Calculated minimum direct gaps of crystals of two elements

Calculations with rev-vdW-DF2 in VASP supply the minimum direct gaps of the 10 crystals of two elements gathered in the following table. The crystal structures had been relaxed with PBEsol before these calculations. As for the mean atomic mass, it follows from the formula and involves no calculation.

```
crystal           minimum direct gap (eV)  mean atomic mass (u)
TiO2 (P2_1/c)                        2.29                 26.62
ZnSe (wurtzite)                      1.29                 72.18
Al2S3 (Cc)                           2.92                 30.03
In2S3 (Cc)                           1.53                 65.16
TiO2 (C2/c)                          3.55                 26.62
Si13Ge (R3m)                         1.42                 31.27
PbTe (rock salt)                     0.69                167.40
ZnS (NiAs type)                      1.81                 48.72
SiO2 (C2/c)                          5.86                 20.03
Si3Ge (R3m)                          1.11                 39.22
```

At the top of the range in minimum direct gap stands SiO2 with 5.86 eV, while PbTe, with 0.69 eV, sits at the bottom. In general, a larger minimum direct gap goes with a lower mean atomic mass, though not in every case.

Against this tendency, In2S3 has a larger minimum direct gap than Si3Ge (1.53 eV against 1.11 eV) but a higher mean atomic mass (65.16 u against 39.22 u). Another counterexample involves ZnS and Si13Ge. The minimum direct gap of ZnS is larger, at 1.81 eV against 1.42 eV for Si13Ge, whereas its mean atomic mass, 48.72 u, is higher than that of Si13Ge, 31.27 u.